A table of band gap, density and mean nearest-neighbour distance for crystals that contain phosphorus

In this example we look at 14 crystals that contain phosphorus. For each of them the table gives the band gap, density and mean nearest-neighbour distance, all calculated with LDA using GPAW.

| crystal | structure | band gap (eV) | density (g/cm³) | mean nearest-neighbour distance (Å) |
|---|---|---|---|---|
| Al3GaP4 | Cc | 1.438 | 2.837 | 2.3527 |
| Al2InP3 | P3m1 | 1.132 | 3.367 | 2.3731 |
| CsNa2P | Heusler | 0.820 | 3.450 | 3.2012 |
| AlGa3P4 | P-4m2 | 1.444 | 3.722 | 2.3522 |
| Ge3P4 | P-43m | 0.000 | 4.192 | 2.3463 |
| Al2SbP | R-3m | 0.000 | 4.536 | 2.5959 |
| YP | rock salt | 0.000 | 4.647 | 2.7771 |
| AlGaIn2As2P2 | Fmm2 | 0.740 | 4.776 | 2.4312 |
| GaIn3P4 | P-43m | 0.799 | 4.776 | 2.4291 |
| In4AsP3 | P-43m | 0.351 | 5.165 | 2.5327 |
| In3AsP2 | P6_3mc | 0.251 | 5.243 | 2.5344 |
| In3As2P | P3m1 | 0.000 | 5.512 | 2.5625 |
| ZrP | rock salt | 0.000 | 5.777 | 2.5993 |
| HfP | NiAs type | 0.000 | 9.888 | 2.6045 |

If we sort the table by density, HfP comes out on top with 9.888 g/cm³, and Al3GaP4 sits at the bottom with 2.837 g/cm³. In most cases, the crystal with the higher density of a pair is also the one whose band gap is smaller, so one property tends to fall as the other rises. We should not expect the rule to hold for every pair. For In4AsP3 and Ge3P4, the density values are 5.165 g/cm³ and 4.192 g/cm³, so In4AsP3 has the higher one, but the band gap values are 0.351 eV and 0.000 eV, and the band gap of In4AsP3 is larger. Averaged over the 5 crystals that contain aluminium, the density is 3.848 g/cm³. For all the other crystals, the average is 5.406 g/cm³.